We calculate density of states near the Fermi level and minimum optical phonon frequency for 8 crystals that contain selenium with r2SCAN+D3(BJ), running VASP, and list the results below. The column of mean atomic mass comes from the chemical formula alone.

```
crystal            DOS within 0.2 eV of the Fermi level (states/eV per atom)  mean atomic mass (u)  min. optical phonon at Γ (cm⁻¹)
TiSe2 (CdI2 type)                                                      0.229                    69                           145.67
TiSe2 (R3m)                                                            0.506                    69                            88.46
NiSe2 (CdI2 type)                                                      0.438                    72                           132.13
NbSe2 (R3m)                                                            0.916                    84                           134.56
NbPtSe2S2 (P3m1)                                                       0.397                    85                            29.37
SnSe2 (R3m)                                                            0.256                    92                            57.84
Zr3Te5Se (R3)                                                          0.172                   110                            67.80
PtSe2 (CdI2 type)                                                      0.158                   118                           176.20
```

- In this table the minimum optical phonon frequency and the density of states near the Fermi level show no clear relation.
- PtSe2 has the highest minimum optical phonon frequency in the table, at 176.20 cm⁻¹, and NbPtSe2S2 the lowest, at 29.37 cm⁻¹.
- NiSe2 matches NbSe2 closely in minimum optical phonon frequency (132.13 cm⁻¹ against 134.56 cm⁻¹) but not in density of states near the Fermi level, where it has 0.438 states/eV per atom against 0.916 states/eV per atom.